Calculations with GLLB-SC in GPAW gave minimum direct gaps for 7 crystals of space group Cmcm. The results are listed below. The crystal structures were relaxed beforehand with r2SCAN, a different method. Unlike the other values, the mean atomic mass is fixed by the formula.

| crystal | minimum direct gap (eV) | mean atomic mass (u) |
|---|---|---|
| Si3Ge | 0.92 | 39 |
| InI | 2.19 | 121 |
| InBr | 2.22 | 97 |
| InCl | 2.29 | 75 |
| TaVO5 | 2.38 | 45 |
| CsCu2Br3 | 3.68 | 83 |
| BaWO4 | 3.92 | 64 |

Sorting by mean atomic mass gives no clear order in the minimum direct gap. BaWO4 has the largest minimum direct gap in the table, 3.92 eV. The smallest minimum direct gap belongs to Si3Ge, with 0.92 eV. The series InCl 2.29 eV, InBr 2.22 eV, InI 2.19 eV replaces one element by the next one down its group. The minimum direct gap decreases at each step.